The table below lists outward shift of the neighbours, maximum shift of a host atom and maximum gap near the Fermi level for 9 point defects in crystals that contain cadmium. All values were calculated with PBE in VASP.

```
crystal      crystal structure                                                defect  mean outward shift of neighbours (Å)  max. shift of a host atom (Å)  max. gap near the Fermi level (eV)
Li2CdGeO4               C222_1            O vacancy (next to 1 Ge), cell of 31 atoms                                -0.123                            0.5                                2.37
Mg2Zn3CdS6                P3m1             S vacancy (site 2 of 6), cell of 35 atoms                                -0.308                            0.5                                1.76
Zn3Cd3Se2S4               P3m1  Se vacancy (next to 3 Cd and 1 Zn), cell of 35 atoms                                -0.345                            0.6                                1.15
Cd2TeSe                   P3m1                   Te-on-Se antisite, cell of 36 atoms                                 0.129                            0.2                                0.25
Cd4HgS5                    R3m             S vacancy (site 1 of 5), cell of 29 atoms                                -0.259                            0.6                                0.79
ZnCd3Se4                  P3m1                   Cd-on-Zn antisite, cell of 32 atoms                                 0.134                            0.1                                0.58
CdTe                  wurtzite                   Te-on-Cd antisite, cell of 36 atoms                                 0.190                            0.3                                0.36
CaCd2As2                 P-3m1                          Ca vacancy, cell of 29 atoms                                 0.023                            0.1                                0.28
Zn2CdTe3                    Cm            Cd vacancy (site 2 of 2), cell of 35 atoms                                -0.271                            0.3                                0.86
```

Maximum gap near the Fermi level and outward shift of the neighbours mostly move in opposite directions. Where the maximum gap near the Fermi level is larger, the outward shift of the neighbours is usually smaller. Against this, the O vacancy in Li2CdGeO4 has a larger maximum gap near the Fermi level than the Se vacancy in Zn3Cd3Se2S4 (2.37 eV against 1.15 eV). Its outward shift of the neighbours, -0.123 Å, is larger than that of the Se vacancy in Zn3Cd3Se2S4, -0.345 Å. Likewise, the Cd-on-Zn antisite in ZnCd3Se4 and the Ca vacancy in CaCd2As2 do not follow it. For maximum gap near the Fermi level, the Cd-on-Zn antisite in ZnCd3Se4 comes out at 0.58 eV and the Ca vacancy in CaCd2As2 at 0.28 eV, so the Cd-on-Zn antisite in ZnCd3Se4 has the larger maximum gap near the Fermi level. For outward shift of the neighbours, the Cd-on-Zn antisite in ZnCd3Se4 gives 0.134 Å and the Ca vacancy in CaCd2As2 gives 0.023 Å, so the outward shift of the neighbours of the Cd-on-Zn antisite in ZnCd3Se4 is larger. The maximum gap near the Fermi level ranges from 0.25 eV for the Te-on-Se antisite in Cd2TeSe to 2.37 eV for the O vacancy in Li2CdGeO4.